# Calculated values of transverse speed of sound, minimum optical phonon frequency and bulk modulus across crystals that contain gold

For 9 crystals that contain gold, we calculated the transverse speed of sound, minimum optical phonon frequency and bulk modulus with PET-OMat-S, using UPET, and the results are collected in the table below.

| crystal | transverse speed of sound (km/s) | min. optical phonon at Γ (cm⁻¹) | bulk modulus (GPa) |
|---|---|---|---|
| CuAuPd2 (P3m1) | 1.8 | 52.17 | 151.1 |
| CuAu4 (C2/m) | 1.0 | 54.45 | 134.2 |
| La2MgAu2Sn (P3m1) | 1.3 | 50.11 | 56.4 |
| Au7Pt (Fm-3m) | 0.9 | 51.99 | 150.0 |
| Ga8AuSb (C222) | 1.2 | 25.70 | 51.5 |
| GaCo4AuS8 (F-43m) | 3.1 | 79.53 | 107.8 |
| Y2MgNiAu (Cmmm) | 1.9 | 47.57 | 69.3 |
| InAuSn (half-Heusler) | 1.3 | 100.58 | 50.7 |
| CoCuAu2Pd2 (Pm) | 1.8 | 63.26 | 146.0 |

Of all the entries, InAuSn reaches the highest minimum optical phonon frequency, 100.58 cm⁻¹, whereas Ga8AuSb shows the lowest, 25.70 cm⁻¹. The minimum optical phonon frequency does not follow the transverse speed of sound in any evident way across this set.